Table of elastic constant C13, elastic constant C33, band gap and Young's modulus for crystals that contain zirconium

The following table gives the elastic constant C13, elastic constant C33, band gap and Young's modulus for 9 crystals that contain zirconium. The values are results of PBE calculations run in the unnamed plane-wave code.

```
crystal,C13 (GPa),C33 (GPa),band gap (eV),Young's modulus (GPa)
ZrTiPb2O6 (I4mm),56.95,27.1,2.39,59.18
ZrO2 (I4_1/amd),133.87,210.1,3.90,110.95
ZrGeO4 (I4_1/a),123.09,276.9,3.79,221.60
Ca2ZrTiO6 (P4/mmm),83.17,320.8,2.41,231.28
ZrHfNbN3 (P3m1),194.32,425.7,0.00,386.65
ZrO2 (P4_2/mnm),137.73,436.3,3.57,239.85
ZrHfCrN3 (I4mm),118.01,438.4,0.00,346.07
Zr4HfO10 (I4/m),94.54,526.0,3.37,275.00
ZrTa2N3 (P-62m),136.29,621.5,0.00,411.05
```

Among the entries, ZrTa2N3 has the highest Young's modulus, at 411.05 GPa, and ZrTiPb2O6 has the lowest Young's modulus, at 59.18 GPa. Crystals with a higher elastic constant C33 tend to have a higher Young's modulus as well, although the relation is not strict. A counterexample is provided by Zr4HfO10 and ZrHfNbN3. The former has the higher elastic constant C33, 526.0 GPa as opposed to 425.7 GPa, but the lower Young's modulus, 275.00 GPa as opposed to 386.65 GPa. For the rest of the table the mean Young's modulus is 381.26 GPa, whereas for the 6 crystals that contain oxygen it is 189.64 GPa.

Band gaps calculated with PBE are usually smaller than measured ones.